### The density of states near the Fermi level and net spin moment per atom of crystals that contain neodymium

This table brings together 8 crystals that contain neodymium and their density of states near the Fermi level and net spin moment per atom. The numbers come from PBE calculations run in VASP.

| crystal | structure | DOS within 0.2 eV of the Fermi level (states/eV per atom) | net moment per atom (μB) |
|---|---|---|---|
| NdTe | rock salt | 2.53 | 1.87 |
| NdSe | rock salt | 2.14 | 1.85 |
| LiNdHg2 | Heusler | 2.10 | 0.99 |
| NdS | rock salt | 1.84 | 1.83 |
| NdAlGe | I4_1md | 1.37 | 1.16 |
| Nd2Zn3Tl3 | Pmmm | 1.28 | 0.94 |
| NdAuIrSi3 | P-6m2 | 1.07 | 0.57 |
| NaNdZr2O6 | Fm-3m | 0.85 | 0.30 |

Looking down the density of states near the Fermi level column, the largest value belongs to NdTe (2.53 states/eV per atom) and the smallest to NaNdZr2O6 (0.85 states/eV per atom). On the whole, crystals with a higher density of states near the Fermi level also have a larger net spin moment per atom, though not every pair follows this. Not all crystals follow this pattern. The density of states near the Fermi level is higher for LiNdHg2 (2.10 states/eV per atom) than for NdS (1.84 states/eV per atom), whereas the net spin moment per atom of LiNdHg2 (0.99 μB) is smaller than that of NdS (1.83 μB). NdSe and LiNdHg2 have nearly the same density of states near the Fermi level (2.14 states/eV per atom and 2.10 states/eV per atom), but their net spin moment per atom differs clearly (1.85 μB against 0.99 μB). NdS 1.84 states/eV per atom, NdSe 2.14 states/eV per atom, NdTe 2.53 states/eV per atom: along this series, where one element moves down its group, the density of states near the Fermi level rises at every step.